### Calculated volume per atom, density and formation energy for crystals that contain aluminium

We use SevenNet 0.13.0 with SevenNet-0 to calculate the volume per atom, density and formation energy of 19 crystals that contain aluminium. The table shows the results.

```
crystal,structure,volume per atom (Å³),density (g/cm³),formation energy (eV/atom)
AlIn3Ni2Cu2,I4mm,15.5,8.248,-0.13
GaAlSb2,P-4m2,30.2,4.676,-0.17
Al4Ni,R-3m,14.9,3.705,-0.18
AlNi3,P-3m1,11.7,7.200,-0.19
Al5CuRu,P-6m2,15.1,4.710,-0.20
AlGa2SbAs2,Imm2,25.7,4.724,-0.30
TaNb2Al7Ni2,Cm,15.3,6.094,-0.36
EuAl2Ga2,I4/mmm,20.4,5.613,-0.42
AlNi4Si,P-6m2,11.2,7.158,-0.52
Y2Sc4AlIn3N10,C2,12.3,5.843,-1.12
Sc4AlN5,C2/m,10.9,4.221,-1.77
Al3In5O12,P1,10.9,6.427,-2.05
AlGaO3,R32,9.4,5.107,-2.44
Al4SiSnO10,Amm2,10.4,4.141,-2.66
LuTiAl2O6,P4/mmm,9.6,6.432,-2.74
TaAlO4,Pnc2,10.4,7.227,-2.92
La3Sc2Al2BiO12,P-4,12.2,6.550,-3.12
LiAlF4,P-43m,12.5,2.443,-3.22
LaY2AlO6,Cmc2_1,14.2,5.159,-3.44
```

The highest density we find is that of AlIn3Ni2Cu2, 8.248 g/cm³, and the lowest density is that of LiAlF4, 2.443 g/cm³. Sorting the crystals by volume per atom does not bring the density into any clear order. The density follows from two numbers: the mean atomic mass and the volume per atom. Mass in u over volume in Å³, times 1.6605, yields g/cm³. The 3 crystals that contain indium have a mean density of 6.839 g/cm³, while the others average 5.322 g/cm³.